**Mean nearest-neighbour distance and formation energy of crystals that contain indium**

For this table I ran GPAW with PBEsol on 9 crystals that contain indium and took their mean nearest-neighbour distance and formation energy from the output.

| crystal | structure | mean nearest-neighbour distance (Å) | formation energy (eV/atom) |
|---|---|---|---|
| In2Cu2SnSb | P-4m2 | 2.747 | -0.0072 |
| In2BiP | R3m | 2.637 | -0.0018 |
| GaInCdSiAs4 | I-4 | 2.447 | -0.1734 |
| Sc2InCu3O6 | C2/m | 1.907 | -1.9639 |
| In4SbP3 | P-43m | 2.591 | -0.1491 |
| Al2In2AsP3 | Pm | 2.433 | -0.3452 |
| YIn2N3 | P-3m1 | 2.353 | -0.5258 |
| In2Au2Pd | P-3m1 | 2.742 | -0.2347 |
| InAg2Ge | Heusler | 2.908 | 0.1364 |

As far as I can see, formation energy and mean nearest-neighbour distance tend to rise together here. Compare In4SbP3 with In2Au2Pd. The formation energy of In4SbP3 is -0.1491 eV/atom, that of In2Au2Pd -0.2347 eV/atom, but the mean nearest-neighbour distance of In4SbP3, 2.591 Å, is smaller than that of In2Au2Pd, 2.742 Å. I get the highest formation energy for InAg2Ge (0.1364 eV/atom) and the lowest formation energy for Sc2InCu3O6 (-1.9639 eV/atom).